### Change in volume per atom and distance to the site's neighbours across point defects in crystals that contain iodine

Each row holds one of 6 point defects in crystals that contain iodine, with its change in volume per atom and distance to the site's neighbours as calculated by PET-MAD-S 1.6+D3(BJ) in UPET.

```
crystal	crystal structure	defect	change in volume (%)	mean distance to neighbours (Å)
HfIN	R-3m	Zr-doped, cell of 24 atoms	0.293	2.18
LiCu3I4	P-43m	Br-doped, cell of 32 atoms	-1.128	2.49
AgI	rock salt	6.25% S	-1.885	2.59
SbSeI	Pnma	25% Mg	-0.241	2.76
SbI3	R-3	As-doped, cell of 32 atoms	-1.199	2.89
BiI	C2/m	12.5% Te	-1.951	2.96
```

The change in volume per atom and the distance to the site's neighbours tend to move in opposite directions: a larger change in volume per atom usually comes with a smaller distance to the site's neighbours. Compare SbSeI with 25% Mg with Br-doped LiCu3I4: SbSeI with 25% Mg has a larger change in volume per atom (-0.241 % against -1.128 %), and still its distance to the site's neighbours is larger (2.76 Å against 2.49 Å). At 2.96 Å, the distance to the site's neighbours of BiI with 12.5% Te is the largest in the table. Zr-doped HfIN sits at the other end with 2.18 Å.